For 15 crystals of space group P2/m, the density and mean nearest-neighbour distance were calculated with MACE-MPA-0, using MACE 0.3.16, and are given in the following table. Unlike the other columns, the mean atomic mass is obtained from the formula and not from calculation.

```
crystal,density (g/cm³),mean nearest-neighbour distance (Å),mean atomic mass (u)
Zr3TiO8,4.9,2.06,37.46
WMoN,13.6,2.16,97.93
MgZn4CdO6,6.4,2.16,41.19
Sc2GaInN4,6.0,2.23,41.31
Zr3Hf5N8,11.2,2.26,79.89
Co2NiRuSi8,5.1,2.33,41.86
CoNiCu2,8.9,2.47,61.18
ZnFe6Sn,8.0,2.49,64.89
Fe2CoNi,8.3,2.51,57.33
Fe2Ni2PdPt,11.1,2.53,88.43
NiPtMo2,12.7,2.70,111.42
LiAu2Pt,15.0,2.78,148.99
LiGa2Cd,5.8,2.83,64.70
MgAl5,2.5,2.86,26.54
Pb8Se5S3,7.7,3.05,134.29
```

With respect to the density, the extremes are LiAu2Pt at 15.0 g/cm³ and MgAl5 at 2.5 g/cm³. The mean atomic mass and the density tend to rise together across the table. An exception is Pb8Se5S3 compared with Zr3Hf5N8. Although Pb8Se5S3 has the higher mean atomic mass, 134.29 u against 79.89 u, its density of 7.7 g/cm³ is lower than the 11.2 g/cm³ of Zr3Hf5N8. That Pb8Se5S3 is less dense than Zr3Hf5N8, even with heavier atoms, is explained by the volumes per atom: 29.12 Å³ for Pb8Se5S3 and 11.87 Å³ for Zr3Hf5N8. A mean density of 12.9 g/cm³ is found for the 3 crystals that contain platinum, and one of 7.4 g/cm³ for the rest.